Table of density of states near the Fermi level and outward shift of the neighbours for silver vacancies

This step of the workflow collects the density of states near the Fermi level and outward shift of the neighbours of 11 silver vacancies, each calculated with PBEsol using VASP 6.6.1.

```
crystal     crystal structure                                                      defect  DOS within 0.4 eV of the Fermi level (states/eV per atom)  mean outward shift of neighbours (Å)
AgSe              zinc blende                                Ag vacancy, cell of 31 atoms                                                       0.82                                 −0.61
BaAg4Sb2                 R-3m                 Ag vacancy (10-fold site), cell of 27 atoms                                                       0.21                                 −0.07
AlCu6Ag7                   Pm  Ag vacancy (next to 8 Ag, 2 Al and 2 Cu), cell of 27 atoms                                                       0.30                                 −0.05
AlAg                     P3m1                  Ag vacancy (site 3 of 4), cell of 31 atoms                                                       0.34                                 −0.04
Ag12Sn3Sb                Pmm2                  Ag vacancy (site 5 of 8), cell of 31 atoms                                                       0.28                                 −0.03
Ag                       R-3m                  Ag vacancy (site 1 of 2), cell of 26 atoms                                                       0.25                                 −0.03
Ag3As                  P6_3cm                  Ag vacancy (site 3 of 4), cell of 23 atoms                                                       0.23                                 −0.03
MgAg                     R-3m                                Ag vacancy, cell of 31 atoms                                                       0.33                                 −0.01
CaHfAg2Sn4             P4/mmm        Ag vacancy (next to 4 Ca and 8 Sn), cell of 31 atoms                                                       0.45                                 −0.01
KAgMo2C2                P-6m2                                Ag vacancy, cell of 23 atoms                                                       0.69                                  0.01
BaAlAgH6                F-43m                                Ag vacancy, cell of 35 atoms                                                       0.10                                  0.12
```

The highest density of states near the Fermi level in the table belongs to the Ag vacancy in AgSe (0.82 states/eV per atom), and the lowest to the Ag vacancy in BaAlAgH6 (0.10 states/eV per atom). Knowing the outward shift of the neighbours of a crystal in this set says little about its density of states near the Fermi level.